**Exercise: mean nearest-neighbour distance, maximum atomic spin moment, formation energy and band gap for a set of crystals that contain gadolinium**

For this exercise we take 10 crystals that contain gadolinium and tabulate their mean nearest-neighbour distance, maximum atomic spin moment, formation energy and band gap. Every value was calculated with PBE, using the unnamed code. With PBE, the calculated band gaps are generally smaller than measured ones.

| crystal | structure | mean nearest-neighbour distance (Å) | max. spin moment of an atom (μB) | formation energy (eV/atom) | band gap (eV) |
|---|---|---|---|---|---|
| Gd2O3 | P-3m1 | 2.32 | 6.775 | -3.41 | 2.9 |
| GdYV2O8 | I-4m2 | 1.82 | 6.824 | -3.03 | 2.9 |
| GdYAs2 | R-3m | 2.93 | 6.935 | -1.56 | 0.0 |
| GdGeSn | I-4m2 | 2.83 | 6.983 | -0.46 | 0.0 |
| GdGaO3 | R3c | 2.03 | 6.797 | -2.60 | 3.1 |
| GdPdRuSi2 | I-4m2 | 2.57 | 6.981 | -0.90 | 0.0 |
| Gd4LuSc3O12 | P-1 | 2.15 | 6.788 | -3.47 | 3.0 |
| GdYBi2 | R-3m | 3.18 | 6.946 | -0.93 | 0.0 |
| GdGa3O6 | R3 | 1.99 | 6.763 | -2.15 | 2.4 |
| GdSc4In3O12 | P3m1 | 2.16 | 6.716 | -2.62 | 1.3 |

Taking the 6 crystals that contain oxygen on their own, we find a mean band gap of 2.6 eV. For the remainder the mean is 0.0 eV. As a general tendency, where the band gap is larger, the formation energy is lower. Compare GdGaO3 with Gd2O3: GdGaO3 has the larger band gap, 3.1 eV as against 2.9 eV, and yet its formation energy (-2.60 eV/atom) is higher than that of Gd2O3 (-3.41 eV/atom).